The lattice parameter a and net spin moment per atom in the following table were computed in VASP with PBE+U, for 8 crystals of space group I4/mcm that contain copper.

| crystal | a (Å) | net moment per atom (μB) |
|---|---|---|
| Cs4MnCuF8 | 6.32 | 0.429 |
| EuGa2Cu4 | 7.85 | 1.025 |
| Cs4VCuF8 | 6.22 | 0.270 |
| Na4NiCuF8 | 5.67 | 0.214 |
| Cs4CrCuF8 | 6.30 | 0.335 |
| EuCu9Sn4 | 8.72 | 0.503 |
| Gd5Cu2Hg | 8.02 | 4.927 |
| Rb4NiCuF8 | 5.98 | 0.214 |

Looking down the columns, the crystals with the larger net spin moment per atom usually also have the larger lattice parameter a. EuGa2Cu4 and EuCu9Sn4 go against this. The net spin moment per atom of EuGa2Cu4 is larger (1.025 μB against 0.503 μB), but its lattice parameter a is smaller than that of EuCu9Sn4 (7.85 Å against 8.72 Å). The smallest lattice parameter a belongs to Na4NiCuF8, at 5.67 Å. The largest belongs to EuCu9Sn4, at 8.72 Å.